Table of density of states near the Fermi level and Fermi velocity for crystals of space group Cmcm

I calculated the density of states near the Fermi level and Fermi velocity of 11 crystals of space group Cmcm with WC in FLEUR, and the table below lists the results. Before these calculations I relaxed the structures with r2SCAN. The mean atomic mass is not a result of the calculations. It follows directly from the formula.

```
crystal  DOS within 0.2 eV of the Fermi level (states/eV per atom)  mean atomic mass (u)  mean Fermi velocity (×10⁵ m/s)
NbB                                                           0.25                 51.86                            5.85
NiB                                                           0.29                 34.75                            4.71
CoB                                                           0.35                 34.87                            3.19
PtB                                                           0.36                102.95                            5.61
MoB                                                           0.46                 53.38                            5.74
TiB                                                           0.54                 29.34                            3.68
HfB                                                           0.54                 94.65                            4.18
HfAl                                                          0.55                102.74                            4.87
CrB                                                           0.67                 31.40                            3.37
FeB                                                           0.74                 33.33                            3.01
Pd                                                            1.69                106.42                            3.11
```

The Fermi velocity ranges from 3.01 ×10⁵ m/s for FeB to 5.85 ×10⁵ m/s for NbB. Crystals with a higher density of states near the Fermi level mostly have a lower Fermi velocity, though not without exceptions. HfAl does not fit this: its density of states near the Fermi level is higher than that of CoB (0.55 states/eV per atom against 0.35 states/eV per atom), yet its Fermi velocity is higher (4.87 ×10⁵ m/s against 3.19 ×10⁵ m/s). I see the same kind of exception for MoB and NiB. With 0.46 states/eV per atom, MoB has a higher density of states near the Fermi level than NiB with 0.29 states/eV per atom, but its Fermi velocity of 5.74 ×10⁵ m/s is higher than the 4.71 ×10⁵ m/s of NiB. The density of states near the Fermi level hardly differs between TiB (0.54 states/eV per atom) and HfAl (0.55 states/eV per atom), while the Fermi velocity does, 3.68 ×10⁵ m/s against 4.87 ×10⁵ m/s.